Crystals of space group P4/mmm: elastic constant C13 and Poisson's ratio

This report covers 10 crystals of space group P4/mmm. Their elastic constant C13 and Poisson's ratio were obtained from MACE-MPA-0 calculations carried out with MACE.

```
crystal   C13 (GPa)  Poisson's ratio
TiTaCo2       189.0            0.453
Ta3Co2Cu      153.4            0.368
Al2CuIr       150.4            0.331
CuPdIr4       144.4            0.368
Co3Cu         143.1            0.292
HfAlCo2       132.8            0.301
NiCu          130.6            0.316
LuTiN2        113.8            0.222
K2TaSbO6       65.1            0.216
SrPdO2         43.8            0.286
```

- TiTaCo2 has the highest elastic constant C13 in the table, at 189.0 GPa, and SrPdO2 has the lowest elastic constant C13, at 43.8 GPa.
- A higher Poisson's ratio is usually found in the crystals with a higher elastic constant C13, although not in every case.
- Compare Co3Cu with NiCu. Although Co3Cu has a higher elastic constant C13 (143.1 GPa versus 130.6 GPa), its Poisson's ratio is lower (0.292 versus 0.316).